# Crystals of space group P-6m2 that contain sulfur: calculated maximum atomic spin moment, degree of spin polarisation near the Fermi level and density of states near the Fermi level

Listed below are the calculated maximum atomic spin moment, degree of spin polarisation near the Fermi level and density of states near the Fermi level of 9 crystals of space group P-6m2 that contain sulfur. The calculations were done with r2SCAN in VASP 6.6.1. The crystal structures used here had been relaxed beforehand with PBE+D3(BJ).

```
crystal	max. spin moment of an atom (μB)	degree of spin polarisation (%)	DOS within 0.2 eV of the Fermi level (states/eV per atom)
VMoS4	0.974	53.60	0.13
VWS4	0.964	57.63	0.14
VCrS4	0.943	41.28	0.14
VWTe2S2	0.858	82.80	0.28
FeSbS4	2.584	10.17	0.40
VNiS4	0.775	51.07	0.50
ZrReS4	0.104	34.58	0.50
TaReS4	0.511	20.12	0.54
TaFeS4	2.080	3.87	0.57
```

In most cases, a higher density of states near the Fermi level goes together with a lower degree of spin polarisation near the Fermi level. The trend does not hold for VWTe2S2 and VMoS4. Although VWTe2S2 has the higher density of states near the Fermi level of the two (0.28 states/eV per atom against 0.13 states/eV per atom), its degree of spin polarisation near the Fermi level is higher than that of VMoS4 (82.80 % against 53.60 %).